**Calculated band gaps of crystals that contain oxygen**

For 13 crystals that contain oxygen, the band gaps were calculated with PBEsol using GPAW, and the results are collected in the table below. All structures were first relaxed with PBE and then used unchanged in the calculations. The mean atomic mass is derived from the formula alone and is included for reference. The calculations cannot confirm that all of these crystals can be made. Some have so far been described only on paper.

```
crystal            structure  mean atomic mass (u)  band gap (eV)
YScO3                   Pnma                 36.37           4.42
Al2O3                   C2/m                 20.39           4.37
SiGeO4                  R-3m                 27.45           3.88
ZrO2                  Pca2_1                 41.07           3.77
LiNbO3                  Pnma                 29.57           2.16
LaNbO4                  Cmmm                 49.30           1.95
BaTiO3      cubic perovskite                 46.64           1.70
BaSn2PbO6              Fm-3m                 67.79           0.63
ScTiBi2O6                 R3                 60.68           0.00
MoSnO4                  Cmmm                 46.44           0.00
AlGa3Au4O8             P-3m1                 72.00           0.00
TiIr2RuO8               Cmm2                 55.11           0.00
Ca2TiNbO6             P4/mmm                 31.69           0.00
```

As a rule, though not in every case, the band gap is smaller where the mean atomic mass is higher. For LaNbO4 and Ca2TiNbO6 the pattern is reversed: LaNbO4 has the higher mean atomic mass (49.30 u vs 31.69 u) but the larger band gap (1.95 eV vs 0.00 eV). Another such case is BaSn2PbO6. Its mean atomic mass is higher than that of MoSnO4 (67.79 u and 46.44 u respectively), yet its band gap is larger (0.63 eV as opposed to 0.00 eV).